Below are 7 crystals of four elements. The formation energy and density of states near the Fermi level shown for them are PBEsol results from VASP. The mean atomic mass is given by the composition. The calculations do not produce it.

```
crystal     structure  formation energy (eV/atom)  mean atomic mass (u)  DOS within 0.2 eV of the Fermi level (states/eV per atom)
Co4PdPt2Ir       P2/m                      0.0393                   116                                                       1.13
Sc2CoSiAs4      P-6m2                     −0.0685                    60                                                       0.94
MgGeBiN          P3m1                     −0.0753                    80                                                       0.23
PdRu5SiGe2       Amm2                     −0.1475                    87                                                       0.84
NbAlCoRu         P4mm                     −0.4299                    70                                                       0.71
HfV4CN4           R3m                     −1.1748                    45                                                       0.67
Na2TlWF6        Fm-3m                     −1.8881                    55                                                       1.47
```

Now compare the formation energy with the mean atomic mass. Crystals whose formation energy is higher mostly have a higher mean atomic mass too. This is a tendency, not a strict rule. Compare Sc2CoSiAs4 with PdRu5SiGe2. The formation energy is −0.0685 eV/atom for Sc2CoSiAs4 and −0.1475 eV/atom for PdRu5SiGe2. The mean atomic mass is 60 u for Sc2CoSiAs4 and 87 u for PdRu5SiGe2. So here the trend breaks, since the mean atomic mass of Sc2CoSiAs4 is lower. 3 of the crystals contain cobalt. Their average formation energy comes to −0.1530 eV/atom. The other crystals average −0.8214 eV/atom.